Calculated minimum direct gap and Young's modulus of crystals that contain oxygen

Here are 14 crystals that contain oxygen, each with its minimum direct gap and Young's modulus as calculated using PBEsol in the unnamed plane-wave code.

```
crystal	minimum direct gap (eV)	Young's modulus (GPa)
AlHO2 (Pa-3)	5.42	365.65
Ba3Ta2O8 (R-3m)	4.58	68.79
Sc3AlO6 (R3)	4.50	238.75
ScHO2 (Pa-3)	4.10	232.57
Na4SeSO8 (F222)	3.81	54.03
ZrHfO4 (Cmmm)	3.66	257.05
Ca2Ge3O8 (C2/m)	3.50	161.50
HfZn2SiO6 (R3)	3.44	273.81
Ba2ZrTiO6 (Amm2)	3.07	216.00
LaGaO3 (C2/m)	2.90	123.44
ScVPb2O6 (Amm2)	2.23	93.74
Ti2SnPb3O9 (Pmm2)	2.00	95.56
MgCoGeO4 (Imma)	0.78	192.95
Ba2ScNbO6 (P4/mmm)	0.70	241.12
```

Of all the crystals here, AlHO2 has the highest Young's modulus, at 365.65 GPa, and Na4SeSO8 the lowest Young's modulus, at 54.03 GPa. In this table, the minimum direct gap does not rise or fall in any consistent way with the Young's modulus. A similar Young's modulus need not mean a similar minimum direct gap. Sc3AlO6 and Ba2ScNbO6 are all but level on Young's modulus, at 238.75 GPa and 241.12 GPa, but their minimum direct gap comes to 4.50 eV and 0.70 eV respectively.